Band gap, Poisson's ratio, Young's modulus and bulk modulus of crystals of three elements

The table below lists band gap, Poisson's ratio, Young's modulus and bulk modulus for 6 crystals of three elements. All values were calculated with r2SCAN+D3(BJ) in the unnamed plane-wave code.

| crystal | band gap (eV) | Poisson's ratio | Young's modulus (GPa) | bulk modulus (GPa) |
|---|---|---|---|---|
| CdPSe3 (R-3) | 1.671 | 0.2559 | 41.04 | 28.0 |
| NbMoS4 (P-6m2) | 0.000 | 0.2582 | 83.76 | 57.7 |
| CSO (R3m) | 5.106 | 0.2582 | 10.01 | 6.9 |
| SnTeS (P4_2mc) | 0.000 | 0.3270 | 27.18 | 26.2 |
| AsNF2 (Cmc2_1) | 3.824 | 0.3371 | 15.62 | 16.0 |
| InAgSe2 (I-42d) | 0.412 | 0.3901 | 35.40 | 53.7 |

As a general tendency, the bulk modulus is lower in crystals whose band gap is larger. Compare InAgSe2 and SnTeS: the band gap is larger for InAgSe2 (0.412 eV against 0.000 eV), while the bulk modulus of InAgSe2 is higher (53.7 GPa against 26.2 GPa).